**A table of crystals of space group P6/mmm with their density, mean nearest-neighbour distance and formation energy**

Let us work through a set of 11 crystals of space group P6/mmm. Their density, mean nearest-neighbour distance and formation energy were calculated with SevenNet 0.13.0 at the SevenNet-l3i5 level and are listed below. The mean atomic mass needs no calculation of the electronic structure. The formula is enough to give it.

| crystal | density (g/cm³) | mean nearest-neighbour distance (Å) | mean atomic mass (u) | formation energy (eV/atom) |
|---|---|---|---|---|
| MgBi2 | 8.0 | 3.281 | 147.42 | 0.066 |
| LuYIr6B4 | 14.9 | 2.374 | 121.70 | -0.679 |
| LaCu5 | 8.0 | 2.614 | 76.11 | -0.171 |
| CaZn5 | 5.6 | 2.720 | 61.16 | -0.238 |
| ScNi5 | 7.3 | 2.441 | 56.40 | -0.304 |
| CaNi5 | 6.8 | 2.488 | 55.59 | -0.133 |
| ZrCo3B2 | 7.7 | 2.193 | 48.27 | -0.591 |
| KAs4IO6 | 3.9 | 2.113 | 46.81 | -1.310 |
| KAs4BrO6 | 3.7 | 2.099 | 42.89 | -1.334 |
| KAs4ClO6 | 3.5 | 2.093 | 39.19 | -1.345 |
| MgB2 | 2.6 | 2.017 | 15.31 | -0.126 |

If we sort by mean nearest-neighbour distance, MgBi2 comes out on top with 3.281 Å and MgB2 ends up last with 2.017 Å. There is a clear tendency here: where the mean atomic mass is higher, the mean nearest-neighbour distance is usually larger too.

A departure from this is found for LuYIr6B4 and CaZn5. Although the mean atomic mass of LuYIr6B4 is higher (121.70 u versus 61.16 u), its mean nearest-neighbour distance is smaller (2.374 Å versus 2.720 Å). The series KAs4ClO6 2.093 Å, KAs4BrO6 2.099 Å, KAs4IO6 2.113 Å changes only one element, moving down a group, and the mean nearest-neighbour distance increases every time.